This table brings together the density and mean nearest-neighbour distance of 14 crystals that contain silicon. The numbers come from calculations with Tersoff in LAMMPS. The column with the mean atomic mass needs no calculation, since it follows from the chemical formula.

| crystal | mean atomic mass (u) | density (g/cm³) | mean nearest-neighbour distance (Å) |
|---|---|---|---|
| SiO2 (P2_13) | 20.0 | 2.08 | 1.638 |
| SiO2 (C2/c) | 20.0 | 2.08 | 1.638 |
| SiO2 (P2_1) | 20.0 | 2.12 | 1.637 |
| Si4C (R3m) | 24.9 | 2.63 | 2.096 |
| Si7Ge (P-43m) | 33.7 | 2.75 | 2.359 |
| Si3Ge (Fmm2) | 39.2 | 2.97 | 2.359 |
| SiC (Amm2) | 20.0 | 3.08 | 1.779 |
| Si3Ge (C2/m) | 39.2 | 3.16 | 2.365 |
| Si2Ge (P-3m1) | 42.9 | 3.42 | 2.365 |
| Si7Ge5 (Cm) | 46.6 | 3.68 | 2.375 |
| SiGe (P2_1/m) | 50.4 | 3.93 | 2.377 |
| Si2Ge3 (R-3m) | 54.8 | 4.23 | 2.402 |
| SiGe2 (Pmn2_1) | 57.8 | 4.42 | 2.406 |
| SiGe7 (Cm) | 67.1 | 5.00 | 2.425 |

The mean atomic mass and the mean nearest-neighbour distance follow each other fairly well. A higher mean atomic mass usually means a larger mean nearest-neighbour distance. The mean nearest-neighbour distance spans from 1.637 Å for SiO2 (P2_1) up to 2.425 Å for SiGe7.